# Minimum direct gaps of crystals that contain bromine

Take 13 crystals that contain bromine. Their minimum direct gaps were worked out with LDA (VWN) in FLEUR, and that is what the table shows. All crystal structures had been relaxed with PBE before these calculations were run. Unlike the other columns, the mean atomic mass follows from the formula alone.

| crystal | structure | mean atomic mass (u) | minimum direct gap (eV) |
|---|---|---|---|
| CsCdBr3 | P6_3/mmc | 97 | 2.60 |
| KAgIBr | R3m | 88 | 1.92 |
| CsPbBr3 | cubic perovskite | 116 | 1.64 |
| CsBr | CsCl type | 106 | 3.88 |
| K2BrCl | R-3m | 48 | 4.06 |
| NaLiBrCl | R3m | 36 | 4.14 |
| Na4LiBr5 | I4/mmm | 50 | 3.72 |
| SrMgBr4 | R-3m | 72 | 2.88 |
| KHgBr3 | R3c | 96 | 0.32 |
| CsCaBr3 | P6_3/mmc | 83 | 3.85 |
| CsGeI2Br | Pmmm | 108 | 1.84 |
| CsSnBr3 | cubic perovskite | 98 | 0.61 |
| NaBr | rock salt | 51 | 3.70 |

On the whole, the higher the mean atomic mass, the smaller the minimum direct gap, as a rule rather than without fail. An exception is CsBr: its mean atomic mass is higher than that of KAgIBr (106 u against 88 u), yet its minimum direct gap is larger (3.88 eV against 1.92 eV). The mean minimum direct gap is 3.85 eV for the 3 crystals that contain sodium and 2.36 eV for all the rest. For CsCdBr3 and KHgBr3 the mean atomic mass barely differs (97 u, 96 u), whereas the minimum direct gap clearly does (2.60 eV, 0.32 eV). Of all the crystals here, the minimum direct gap is largest for NaLiBrCl (4.14 eV) and smallest for KHgBr3 (0.32 eV).